**Density and mean nearest-neighbour distance of crystals of space group Cm that contain sulfur**

Calculated quantities: density and mean nearest-neighbour distance. Set: 7 crystals of space group Cm that contain sulfur. Method: PBEsol. Program: VASP 6.6.1.

\begin{tabular}{lrr}
\hline
crystal & density (g/cm³) & mean nearest-neighbour distance (Å) \\
\hline
Zn4Se3S & 5.096 & 2.3833 \\
Pb4TeSe2S & 8.244 & 3.0206 \\
Sn4TeSe2S & 6.151 & 2.9226 \\
Zn5Se2S3 & 4.711 & 2.3437 \\
Ag4TeSe3S2 & 7.176 & 2.6468 \\
GeAs2Te2S2 & 5.035 & 2.4387 \\
Ge4TeSe2S & 5.641 & 2.6254 \\
\hline
\end{tabular}

Of all entries, Pb4TeSe2S has the largest mean nearest-neighbour distance, 3.0206 Å, and Zn5Se2S3 the smallest, 2.3437 Å. Crystals with a larger mean nearest-neighbour distance mostly have a higher density as well. Compare Sn4TeSe2S (mean nearest-neighbour distance 2.9226 Å, density 6.151 g/cm³) with Ag4TeSe3S2 (mean nearest-neighbour distance 2.6468 Å, density 7.176 g/cm³). Here the crystal with the larger mean nearest-neighbour distance has the lower density. The mean nearest-neighbour distance rises step by step along Ge4TeSe2S 2.6254 Å, Sn4TeSe2S 2.9226 Å, Pb4TeSe2S 3.0206 Å, where only one element changes, each time to the element below it in the same group. These results do not establish that all listed crystals can be made, and some of them exist only on paper.